The values in the table are the shear modulus and transverse speed of sound of 16 crystals that contain germanium, each calculated with MACE-MPA-0 in MACE 0.3.16.

```
crystal	structure	shear modulus (GPa)	transverse speed of sound (km/s)
Ge3SnPb3C	Amm2	17	1.53
ZnCu2GeTe4	Aem2	17	1.75
Ge2SnPbSe4	P4/mmm	24	1.97
Si3Ge3SnC	Amm2	26	2.43
TiTaGe2	P4/mmm	63	2.66
Zn2GeO4	I-42d	39	2.77
FeGe2	P4/mmm	64	2.88
Ta3Si4Ge2C5	Cm	68	2.90
Ba2GePbO6	P4/mmm	70	3.06
Si2GeC	I-42d	39	3.16
Ga2GeO5	C2/c	58	3.32
Co6Ni2Si3Ge	Pm	90	3.35
Ge2N2O	Cmc2_1	51	3.37
Fe2SiGe	P2_1	103	3.71
WSiGe	Fmm2	157	3.79
ZrTi3Si2Ge2	Pm	85	3.89
```

Among these crystals, ZrTi3Si2Ge2 had the highest transverse speed of sound, at 3.89 km/s, and Ge3SnPb3C the lowest, at 1.53 km/s. Where the shear modulus was higher, the transverse speed of sound was usually higher too. One exception was Ta3Si4Ge2C5 compared with Ge2N2O. Its shear modulus was higher, at 68 GPa versus 51 GPa, but its transverse speed of sound, at 2.90 km/s, was lower than the 3.37 km/s of Ge2N2O.